Below you will find 19 crystals of space group P3m1. Their elastic constant C44 and density were calculated with PET-OMAD-S, and UPET 0.3.1 was the program used.

| crystal | C44 (GPa) | density (g/cm³) |
|---|---|---|
| Si7C | 50.7 | 2.48 |
| SiC7 | 293.1 | 3.45 |
| LuAlP2 | 8.3 | 4.54 |
| AlAgS2 | 14.8 | 4.62 |
| Al2Ga4PN5 | 76.0 | 4.91 |
| AlGa2BN4 | 97.2 | 4.94 |
| Si5Ge3PbC3 | 45.3 | 5.01 |
| Mg2Zn3Hg3S8 | 16.6 | 5.15 |
| In3SbP2 | 22.8 | 5.18 |
| AlGaIn4As6 | 23.1 | 5.26 |
| Ga3InB2As6 | 34.4 | 5.41 |
| SiSnC2 | 88.8 | 5.42 |
| Zn5CdSe6 | 21.4 | 5.43 |
| Cd5HgSeS5 | 13.3 | 5.46 |
| In3Sb2P | 18.3 | 5.46 |
| LuYGaN3 | 65.6 | 8.57 |
| TaW2MoN4 | 47.3 | 12.22 |
| InCuAu2Bi | 11.0 | 12.70 |
| InCuAu2 | 33.7 | 14.01 |

Looking down the column, InCuAu2 has the highest density in the table (14.01 g/cm³), while Si7C has the lowest (2.48 g/cm³). Next, look at elastic constant C44 against density. Here the values do not follow any clear pattern.